## Computed work function and mean nearest-neighbour distance for a set of films with (110) faces that contain silver

We calculated the work function and mean nearest-neighbour distance of 15 films with (110) faces that contain silver with PBE, using GPAW, and collect the results in the table below.

| crystal | crystal structure | film | work function (eV) | mean nearest-neighbour distance (Å) |
|---|---|---|---|---|
| Ag(110) | fcc | 11.7 Å | 4.2 | 2.882 |
| LiInAg2(110) | Heusler | 9.4 Å | 4.0 | 2.810 |
| Li2ZrAg3(110) | – | 13 Å, Zr at the surface | 3.4 | 2.741 |
| LiAg2Ge(110) | Heusler | 4.5 Å | 3.9 | 2.690 |
| Zn2CuAg(110) | – | 8 Å, Ag at the surface | 4.4 | 2.604 |
| Li2TiAg3(110) | – | 13 Å, Ti at the surface | 4.0 | 2.743 |
| LiAg(110) | – | 13 Å, Li at the surface | 3.5 | 2.728 |
| AgAu(110) | P4/mmm | 6.2 Å | 4.6 | 2.903 |
| Li2AgSn(110) | Heusler | 9.2 Å | 3.6 | 2.866 |
| LiCdAg2(110) | Heusler | 4.7 Å | 3.8 | 2.863 |
| LiMgAgGe(110) | – | 9 Å, Mg at the surface | 3.7 | 2.726 |
| ScAg(110) | CsCl type | 9.7 Å | 3.6 | 2.882 |
| YInAg(110) | I4mm | 12.4 Å | 3.5 | 3.006 |
| LiInAgGe(110) | – | 9 Å, In at the surface | 3.7 | 2.850 |
| Li3Al5Ag2(110) | – | 11 Å, Ag at the surface | 4.5 | 2.717 |

No systematic correlation between the mean nearest-neighbour distance and the work function is apparent in these data. The mean nearest-neighbour distance of LiAg(110) (2.728 Å) is close to that of Li3Al5Ag2(110) (2.717 Å), while the work function of LiAg(110) (3.5 eV) departs clearly from that of Li3Al5Ag2(110) (4.5 eV).